Results for point defects in crystals that contain vanadium: density of states near the Fermi level and maximum atomic spin moment

The calculations used PBEsol as implemented in Quantum ESPRESSO 7.5. They were carried out for 12 point defects in crystals that contain vanadium. The table gives the resulting density of states near the Fermi level and maximum atomic spin moment.

| crystal | crystal structure | defect | DOS within 0.4 eV of the Fermi level (states/eV per atom) | max. spin moment of an atom (μB) |
|---|---|---|---|---|
| VPt3 | Cu3Au type | 25% Ti | 0.969 | 1.37 |
| TiVBe4 | F-43m | 12.5% Zr | 0.637 | 1.37 |
| Hf2TiVO8 | Cmm2 | V-on-Hf antisite (site 2 of 2), cell of 24 atoms | 0.326 | 0.88 |
| VCuSeS | Pmm2 | 12.5% Cd | 0.439 | 1.63 |
| Ti3VSi4 | Pmmm | 8.33% Mn | 0.672 | 1.92 |
| VMoN2 | P3m1 | 12.5% Fe | 0.446 | 2.09 |
| VAlFeCo | F-43m | Co vacancy, cell of 31 atoms | 0.803 | 0.58 |
| Ti2VPt | Heusler | Pt vacancy, cell of 31 atoms | 1.030 | 1.52 |
| TiVO4 | Cmmm | 6.25% Cl | 0.454 | 0.99 |
| NbVO4 | P-42_1m | V vacancy, cell of 23 atoms | 0.275 | 0.85 |
| VAl3 | I4/mmm | 20% Fe | 0.385 | 1.64 |
| VGe3 | Pm-3n | V vacancy, cell of 31 atoms | 0.674 | 1.46 |

The density of states near the Fermi level and the maximum atomic spin moment show no clear relation in this table.